## Results for point defects in crystals that contain caesium: maximum gap near the Fermi level and defect formation energy

The table below lists the maximum gap near the Fermi level and defect formation energy of 12 point defects in crystals that contain caesium, all calculated with r2SCAN in VASP 6.6.1.

| crystal | crystal structure | defect | max. gap near the Fermi level (eV) | defect formation energy (eV) |
|---|---|---|---|---|
| CsRbTeSe4 | Cm | Te-on-Se antisite (site 2 of 2), cell of 28 atoms | 1.2 | 0.2 |
| Cs2SnI6 | Fm-3m | I vacancy, cell of 35 atoms | 1.9 | 0.9 |
| CsRbPdCl6 | F-43m | Cl vacancy, cell of 35 atoms | 0.8 | 1.1 |
| CsKTl2O2 | P-1 | Cs interstitial, cell of 37 atoms | 1.6 | 1.7 |
| CsCuC2 | P4_2/mmc | Cu vacancy, cell of 31 atoms | 1.9 | 3.5 |
| Cs3NbO8 | I-42m | Cs vacancy (8-fold site), cell of 47 atoms | 3.2 | 4.3 |
| Cs2AgBiF6 | Fm-3m | Cs vacancy, cell of 29 atoms | 3.4 | 4.5 |
| Cs3P2Cl9 | P-3m1 | Cs vacancy (site 2 of 2), cell of 27 atoms | 2.0 | 4.7 |
| CsCl | rock salt | Cs vacancy, cell of 31 atoms | 5.5 | 5.7 |
| CsCdCl3 | cubic perovskite | Cs vacancy, cell of 39 atoms | 2.4 | 6.1 |
| ThCs2Cl6 | P-3m1 | Cs vacancy, cell of 26 atoms | 5.2 | 6.3 |
| CsSrCl3 | Cmcm | Sr vacancy, cell of 29 atoms | 4.3 | 10.4 |

Crystals with a larger maximum gap near the Fermi level tend to have a higher defect formation energy as well, although the trend is not strict. One exception is worth pointing out: the Cs vacancy in Cs3NbO8 has a larger maximum gap near the Fermi level than the Cs vacancy in Cs3P2Cl9 (3.2 eV against 2.0 eV), but its defect formation energy is lower, 4.3 eV compared with 4.7 eV. It helps to split the table in two. Of the crystals, 6 contain chlorine, and their mean defect formation energy is 5.7 eV, whereas the other crystals have a mean of 2.5 eV.

Each defect here is neutral, and its energy is counted for atoms exchanged with the pure elements.